### Calculated maximum atomic spin moment and substitution energy of nitrogen-doped crystals

The table lists the maximum atomic spin moment and substitution energy of 16 nitrogen-doped crystals, calculated with PBEsol in the unnamed code.

```
crystal	crystal structure	defect	max. spin moment of an atom (μB)	substitution energy (eV)
MgO	rock salt	N-doped, cell of 32 atoms	0.52	6.1
MgZn3O4	Cm	N-doped, −2.4% biaxial strain in the (11-20) plane, cell of 32 atoms	0.46	5.7
Zr2HfTiO8	P2	N-doped, cell of 48 atoms	0.54	5.6
Ba2ZrTiO6	Fm-3m	N-doped, cell of 40 atoms	0.48	5.5
SrTiO3	I4/mcm	N-doped, cell of 40 atoms	0.43	5.3
NaLiNb2O6	R3	N-doped, cell of 40 atoms	0.55	5.3
Mg3Zn2O5	R-3m	N-doped, cell of 40 atoms	0.42	5.0
InGaZnO4	R3m	N-doped, cell of 28 atoms	0.39	5.0
Na3InP2O8	C2/m	N-doped, cell of 42 atoms	0.49	5.0
In2O3	Ia-3	N-doped, cell of 40 atoms	0.53	4.9
WMoO6	P4/nmm	N-doped, cell of 32 atoms	0.42	4.9
MoO3	P2_1/c	N-doped, cell of 32 atoms	0.40	4.7
CaSeO4	I4_1/a	N-doped, cell of 24 atoms	0.52	4.7
CaFe2Si4O12	C2	N-doped, cell of 38 atoms	3.81	4.0
Ba2LaRuO6	R-3	N-doped, cell of 30 atoms	1.63	3.6
Ca2PtO4	Pbam	N-doped, cell of 28 atoms	0.42	3.2
```

The maximum atomic spin moment does not follow the substitution energy in any clear way here. The mean maximum atomic spin moment is 1.58 μB among the 3 crystals that contain calcium and 0.56 μB among the rest. The largest maximum atomic spin moment in the table belongs to N-doped CaFe2Si4O12, 3.81 μB, the smallest to N-doped InGaZnO4, 0.39 μB.

Only neutral defects are considered, and atoms added or removed are exchanged with the pure elements.